# Computed work function and density of states near the Fermi level of selected films with (11-20) faces that contain silicon

Listed here are 8 films with (11-20) faces that contain silicon together with their work function and density of states near the Fermi level. The values come from PBE calculations run in VASP 6.6.1.

| crystal | crystal structure | film | work function (eV) | DOS within 0.2 eV of the Fermi level (states/eV per atom) |
|---|---|---|---|---|
| ZnCo3Si5(11-20) | P3m1 | 7.6 Å | 4.612 | 0.558 |
| TaSi2SnC2(11-20) | P3m1 | 7.8 Å | 4.407 | 0.337 |
| Si3Sn2Pb3(11-20) | P3m1 | 6.6 Å | 4.203 | 0.274 |
| TaAlSiC(11-20) | R3m | 6.1 Å | 4.056 | 0.424 |
| CaSi2(11-20) | – | 10 Å, Ca at the surface | 3.957 | 0.264 |
| Sr2Ca3Al5Si5(11-20) | – | 10 Å, Sr at the surface | 3.649 | 0.431 |
| Sr2Ca3Si10(11-20) | – | 10 Å, Sr at the surface | 3.447 | 0.240 |
| Ba2Ca3Si10(11-20) | – | 10 Å, Ba at the surface | 2.988 | 0.234 |

The density of states near the Fermi level ranges from 0.234 states/eV per atom for Ba2Ca3Si10(11-20) to 0.558 states/eV per atom for ZnCo3Si5(11-20). On the whole, the work function and the density of states near the Fermi level rise together: a larger work function mostly goes with a higher density of states near the Fermi level. The trend does not hold for Si3Sn2Pb3(11-20) and Sr2Ca3Al5Si5(11-20). Although Si3Sn2Pb3(11-20) has a larger work function (4.203 eV versus 3.649 eV), its density of states near the Fermi level is lower, at 0.274 states/eV per atom compared with 0.431 states/eV per atom. The 4 crystals that contain calcium have a mean density of states near the Fermi level of 0.292 states/eV per atom, while the others have a mean of 0.398 states/eV per atom.